The maximum atomic spin moment and distance to the site's neighbours of point defects in crystals that contain selenium

The 9 point defects in crystals that contain selenium in the table below are compared by their maximum atomic spin moment and distance to the site's neighbours, which were computed with the unnamed plane-wave code at the PBEsol level.

| crystal | crystal structure | defect | max. spin moment of an atom (μB) | mean distance to neighbours (Å) |
|---|---|---|---|---|
| BaSc2Se4O12 | P-1 | Ga-doped, cell of 38 atoms | 0.067 | 1.7703 |
| ZnSe | wurtzite | Pt-doped, cell of 36 atoms | 0.724 | 2.4707 |
| Na3SbSe4 | I-43m | P-doped, cell of 32 atoms | 0.311 | 2.4306 |
| MnGa2Se4 | I-4 | 10% Ge | 4.180 | 2.5135 |
| ZnAg2GeSe4 | I-4 | Cl-doped, cell of 32 atoms | 0.168 | 2.6594 |
| Fe2SeO | Cmmm | As-doped, cell of 32 atoms | 2.605 | 2.2165 |
| GeAsSe | – | In-doped, sheet, cell of 24 atoms | 0.060 | 2.6278 |
| InHgAsSe | R3m | Ti-doped, cell of 28 atoms | 0.625 | 2.4790 |
| Sb4Te2SeS3 | – | Sn-doped, sheet, cell of 40 atoms | 0.106 | 2.8884 |

Knowing the distance to the site's neighbours of a crystal in this table does not give a clear indication of its maximum atomic spin moment. A useful comparison is between Pt-doped ZnSe and MnGa2Se4 with 10% Ge: their distance to the site's neighbours is very similar at 2.4707 Å and 2.5135 Å, while their maximum atomic spin moment is clearly different at 0.724 μB and 4.180 μB.